**Density, Young's modulus, transverse speed of sound and elastic constant C44 in a set of crystals of space group R3m that contain oxygen**

We list 11 crystals of space group R3m that contain oxygen in the table below. Each row shows the density, Young's modulus, transverse speed of sound and elastic constant C44 of one crystal. These values were computed with MACE-MPA-0 in MACE 0.3.16.

\begin{tabular}{lrrrr}
\hline
crystal & density (g/cm³) & Young's modulus (GPa) & transverse speed of sound (km/s) & C44 (GPa) \\
\hline
Sc4ZnCdO8 & 4.38 & 130.5 & 3.4 & 31 \\
ZrHfCO & 9.92 & 269.6 & 3.2 & 90 \\
MgGa4CdO8 & 5.70 & 149.9 & 3.1 & 49 \\
InFeNiO4 & 5.65 & 134.2 & 3.0 & 67 \\
Cr3PO7 & 3.78 & 86.7 & 2.9 & 51 \\
MgCuO2 & 4.15 & 85.5 & 2.7 & 26 \\
HfSnO3 & 7.70 & 142.0 & 2.7 & 47 \\
Zn4CuO5 & 5.46 & 91.2 & 2.5 & 26 \\
MgRh4O8 & 5.84 & 78.8 & 2.2 & 25 \\
CaZnPt3O8 & 8.13 & 88.2 & 2.0 & 14 \\
SrHfO2 & 6.90 & 62.1 & 1.8 & 27 \\
\hline
\end{tabular}

ZrHfCO has the highest elastic constant C44 in the table, at 90 GPa. CaZnPt3O8 has the lowest, at 14 GPa. In most cases, the crystal with the higher elastic constant C44 also has the higher transverse speed of sound. Compare InFeNiO4 with Sc4ZnCdO8. The elastic constant C44 is higher for InFeNiO4 (67 GPa against 31 GPa). The transverse speed of sound is lower for InFeNiO4 (3.0 km/s against 3.4 km/s). This runs against the tendency. Of the crystals in the table, 3 contain zinc. For these, the elastic constant C44 averages 24 GPa. For the rest, it averages 48 GPa.